### Static permittivity and volume per atom of crystals of space group R-3

The table lists the static permittivity and volume per atom of 11 crystals of space group R-3, all calculated with PBE in VASP.

```
crystal    static relative permittivity  volume per atom (Å³)
Li8ZrO6                              15                  9.09
LiAsO3                               11                 10.02
Li6WO6                               13                 10.03
La2AlGaO6                            34                 11.66
LiSbO3                               11                 11.86
LiAsF6                                6                 12.80
La2AlBiO6                            37                 14.15
CdPtF6                                6                 14.91
La2TiPbO6                           114                 15.39
InTlF6                                7                 16.59
La2MoO6                              26                 20.44
```

Knowing the volume per atom of a crystal here says little about its static permittivity. Crystals that contain lithium (5 in the table) reach a mean volume per atom of 10.76 Å³, compared with 15.52 Å³ for the rest.

A calculation of this kind does not establish that a crystal can be made. Several of the crystals listed exist only on paper.